Using SIESTA with WC, we computed the ionisation energy and band gap of 9 films with (110) faces, and the table reports the results.

<table>
<tr><th>crystal</th><th>crystal structure</th><th>film</th><th>ionisation energy (eV)</th><th>band gap (eV)</th></tr>
<tr><td>NbBO4(110)</td><td>I4_1/amd</td><td>8.7 Å</td><td>7.74</td><td>2.60</td></tr>
<tr><td>CdO(110)</td><td>–</td><td>9 Å, Cd at the surface</td><td>5.76</td><td>0.59</td></tr>
<tr><td>CuInS2(110)</td><td>I-42d</td><td>5.9 Å</td><td>5.28</td><td>1.01</td></tr>
<tr><td>GaCuSe2(110)</td><td>I-42d</td><td>7.9 Å</td><td>5.18</td><td>1.23</td></tr>
<tr><td>GaAs(110)</td><td>zinc blende</td><td>4.0 Å</td><td>5.15</td><td>1.61</td></tr>
<tr><td>TlCuSe2(110)</td><td>I-42d</td><td>6.2 Å</td><td>5.14</td><td>0.32</td></tr>
<tr><td>SrTe(110)</td><td>rock salt</td><td>4.8 Å</td><td>4.40</td><td>2.76</td></tr>
<tr><td>GeSnTe2(110)</td><td>P4/mmm</td><td>6.1 Å</td><td>4.07</td><td>0.37</td></tr>
<tr><td>LiZnP(110)</td><td>half-Heusler</td><td>14.2 Å</td><td>4.00</td><td>1.04</td></tr>
</table>

The ionisation energy does not follow the band gap in any evident way here. The values of the band gap span a range between TlCuSe2(110), at 0.32 eV, and SrTe(110), at 2.76 eV.